Using r2SCAN+rVV10 as implemented in VASP 6.6.1, we computed the density and volume per atom of 6 crystals of space group I4/mmm. The table below summarizes these values.

```json
[
  {"crystal": "TaAu2", "density (g/cm³)": 18.51, "volume per atom (Å³)": 17.19},
  {"crystal": "PdPb2", "density (g/cm³)": 11.93, "volume per atom (Å³)": 24.16},
  {"crystal": "MgGa2O4", "density (g/cm³)": 5.23, "volume per atom (Å³)": 10.33},
  {"crystal": "Al2Mo", "density (g/cm³)": 5.50, "volume per atom (Å³)": 15.10},
  {"crystal": "NiCu2", "density (g/cm³)": 9.39, "volume per atom (Å³)": 10.95},
  {"crystal": "TiMo2", "density (g/cm³)": 8.48, "volume per atom (Å³)": 15.66}
]
```

Crystals with a higher density tend to have a larger volume per atom as well. The trend does not hold for TaAu2 and PdPb2. Although the density of TaAu2, 18.51 g/cm³, is higher than that of PdPb2, 11.93 g/cm³, its volume per atom is smaller, at 17.19 Å³ against 24.16 Å³. Density is the mean atomic mass divided by the volume per atom. With the mass in u and the volume in Å³, multiplying the quotient by 1.6605 gives the density in g/cm³. The density ranges from 5.23 g/cm³ for MgGa2O4 up to 18.51 g/cm³ for TaAu2.